**Crystals that contain zirconium and their density of states near the Fermi level and volume per atom**

This table collects calculated density of states near the Fermi level and volume per atom for 16 crystals that contain zirconium, obtained with PBEsol as implemented in VASP 6.6.1. Unlike the other columns, the mean atomic mass follows from the formula alone and was not calculated.

```
crystal	structure	mean atomic mass (u)	DOS within 0.2 eV of the Fermi level (states/eV per atom)	volume per atom (Å³)
CaZrPt6B	P4mm	145.8	0.3	15.691
ZrAg5	F-43m	105.1	0.6	17.859
ZrPd	CsCl type	98.8	1.1	18.119
Zr2WGe6	C222	89.1	0.3	16.600
ZrGa5Co	P4/mmm	71.3	0.4	15.632
ZrNbSiGe	Pmmm	71.2	0.6	17.001
Zr2Si	P-62m	70.2	0.8	19.293
Zr3Hf2N5	C2/m	70.1	0.3	11.617
Zr4HfN5	C2/m	61.3	0.3	11.717
ZrNiSi2Ge2	C2	58.6	0.6	15.413
Zr4CN2	I4/mmm	57.8	0.5	13.870
ZrMo2N3	Immm	54.2	0.6	10.499
Zr2NbCN2	Immm	52.6	0.3	11.603
Zr2CN	Pnnm	52.1	0.4	12.289
Zr2CoNiSi4	Pm	51.6	0.3	14.611
ZrH	P4_2/mmc	46.1	0.5	12.716
```

On the whole, the mean atomic mass follows the volume per atom, with a larger volume per atom usually accompanied by a higher mean atomic mass. This does not hold for Zr2Si and CaZrPt6B. The volume per atom of Zr2Si is larger (19.293 Å³ against 15.691 Å³), while its mean atomic mass is lower (70.2 u against 145.8 u).